We calculated the defect formation energy and outward shift of the neighbours of 15 point defects in crystals that contain silicon with PET-MAD-S 1.6, using UPET, and the results are given below.

```
crystal    crystal structure                                                       defect  defect formation energy (eV)  mean outward shift of neighbours (Å)
Al2CuSiN4              P-6m2                          Al-on-Si antisite, cell of 32 atoms                        -0.337                                  0.09
ZrTi3Si4                  Pm            Zr-on-Ti antisite (site 2 of 3), cell of 32 atoms                        -0.139                                  0.05
Si2Ge7Sn                 R3m  Ge-on-Si antisite (next to 3 Ge and 1 Sn), cell of 40 atoms                        -0.125                                  0.04
Si5Ge2C3                P3m1             Si-on-C antisite (site 1 of 3), cell of 30 atoms                         0.528                                  0.30
HfPtSi                  Pnma                          Pt-on-Si antisite, cell of 24 atoms                         0.550                                  0.04
TiMo2SiC4               P3m1                    C vacancy (site 6 of 8), cell of 47 atoms                         0.968                                  0.13
SrAl2Si2               P-3m1                          Al-on-Si antisite, cell of 30 atoms                         1.241                                  0.01
Si7Ge                     R3                   Si vacancy (site 3 of 3), cell of 31 atoms                         1.994                                 -0.39
Si7C                    C2/m                   Si vacancy (site 1 of 7), cell of 31 atoms                         2.094                                  0.08
Ta5Si3                I4/mcm                  Ta vacancy (11-fold site), cell of 31 atoms                         2.150                                 -0.04
TaSi2                 P6_222                                 Ta vacancy, cell of 26 atoms                         2.322                                 -0.05
ThSi2               I4_1/amd                                 Th vacancy, cell of 29 atoms                         3.766                                 -0.05
Si7Ge3                    Cm                   Si vacancy (site 3 of 7), cell of 29 atoms                         3.785                                 -0.25
Si2Ge                     Pm                   Ge vacancy (site 2 of 4), cell of 23 atoms                         3.878                                 -0.12
TaW2Si6                 Fmmm                                  W vacancy, cell of 26 atoms                         3.919                                  0.00
```

For defect formation energy, the extremes were the W vacancy in TaW2Si6 at 3.919 eV and the Al-on-Si antisite in Al2CuSiN4 at -0.337 eV. Where the outward shift of the neighbours was larger, the defect formation energy was usually lower. A counterexample was the W vacancy in TaW2Si6 compared with the Si vacancy in Si7Ge. Its outward shift of the neighbours of 0.00 Å exceeded the -0.39 Å of the Si vacancy in Si7Ge, but its defect formation energy of 3.919 eV was higher than the 1.994 eV of the Si vacancy in Si7Ge. We considered neutral defects only, and their energies refer to the pure elements as the source and sink of atoms.